Calculated outward shift of the neighbours, gap between filled and empty levels and maximum shift of a host atom of point defects in crystals that contain zinc

The table lists the outward shift of the neighbours, gap between filled and empty levels and maximum shift of a host atom of 8 point defects in crystals that contain zinc, calculated with r2SCAN+D3(BJ)-ATM in the unnamed code.

```
crystal	crystal structure	defect	mean outward shift of neighbours (Å)	gap between filled and empty levels (eV)	max. shift of a host atom (Å)
Zn2BiSbO6	R-3	Zn vacancy, cell of 39 atoms	0.166	0.00	0.3
ZnS	P6_3mc	S vacancy (site 2 of 2), cell of 31 atoms	-0.176	1.91	0.6
SrZnSbF	P4/nmm	Sr vacancy, cell of 31 atoms	0.254	0.00	0.3
Mg2Zn4Te5Se	P3m1	Zn-on-Mg antisite (site 1 of 2), cell of 36 atoms	-0.105	1.33	0.2
ScZnAlO4	R3m	O vacancy (next to 1 Al and 3 Zn), −3% biaxial strain in the (0001) plane, cell of 27 atoms	-0.135	3.09	0.3
ZnSn3O4	P-1	Sn vacancy (site 2 of 3), cell of 31 atoms	0.158	0.00	0.5
Mg5Zn2O7	C2/m	O vacancy (next to 5 Mg and 1 Zn), cell of 55 atoms	-0.018	2.76	0.5
Mg2ZnCdO4	Pmm2	O vacancy (site 1 of 4), cell of 31 atoms	-0.019	2.03	0.3
```

A larger gap between filled and empty levels mostly goes with a smaller outward shift of the neighbours. An exception is seen for the O vacancy in Mg5Zn2O7 and the S vacancy in ZnS: the O vacancy in Mg5Zn2O7 has the larger gap between filled and empty levels of the two (2.76 eV against 1.91 eV), yet its outward shift of the neighbours is larger (-0.018 Å against -0.176 Å).